## Table of elastic constant C33, Young's modulus and minimum direct gap for crystals that contain phosphorus

Calculated elastic constant C33, Young's modulus and minimum direct gap are given below for 7 crystals that contain phosphorus. All values were obtained with r2SCAN using VASP 6.6.1.

\begin{tabular}{lrrrr}
\hline
crystal & structure & C33 (GPa) & Young's modulus (GPa) & minimum direct gap (eV) \\
\hline
In3AsP2 & I-4m2 & 93.1 & 84 & 0.7 \\
GaInSbP & R3m & 125.5 & 87 & 0.3 \\
GaIn2AsP2 & I-4m2 & 106.7 & 95 & 0.8 \\
SrMg2P2 & P-3m1 & 109.4 & 108 & 2.6 \\
Al3GaAs3P & R3m & 160.0 & 118 & 1.9 \\
Al2PN & P-4m2 & 158.3 & 183 & 2.1 \\
CuPN2 & I-42d & 360.9 & 284 & 2.4 \\
\hline
\end{tabular}

Of the crystals listed, SrMg2P2 has the largest minimum direct gap (2.6 eV) and GaInSbP the smallest (0.3 eV). Where the Young's modulus is higher, the minimum direct gap is usually larger too, although the relation is not strict. Compare Al2PN and SrMg2P2: the Young's modulus is higher for Al2PN (183 GPa as opposed to 108 GPa), yet the minimum direct gap of Al2PN is smaller, at 2.1 eV against 2.6 eV.

Calculations of this kind do not show whether all of these crystals can be made, and some exist only on paper.